Using VASP 6.6.1 at the revTPSS level, we computed the lattice parameter c and density of 16 crystals of the WC type. The table collects these results.

| crystal | c (Å) | density (g/cm³) |
|---|---|---|
| NiPd | 4.1614 | 10.730 |
| HgPb | 5.2739 | 12.695 |
| FePd | 4.2934 | 10.123 |
| TaN | 2.8922 | 15.008 |
| ZnPb | 4.4327 | 9.935 |
| ZrTe | 3.8836 | 7.701 |
| LiIr | 4.3669 | 12.541 |
| TaAs | 3.4749 | 12.450 |
| MgPb | 5.2003 | 7.340 |
| NbN | 2.8789 | 8.194 |
| LiPb | 4.6349 | 7.632 |
| CdPb | 5.3118 | 10.125 |
| WP | 3.2089 | 12.462 |
| GaN | 2.6662 | 6.953 |
| HfS | 3.4426 | 10.388 |
| TiS | 3.2220 | 4.524 |

For these crystals, the density and the lattice parameter c appear to vary independently of each other. In the series ZnPb 4.4327 Å, CdPb 5.3118 Å, HgPb 5.2739 Å, one element moves down its group of the periodic table, but the lattice parameter c neither rises nor falls all the way.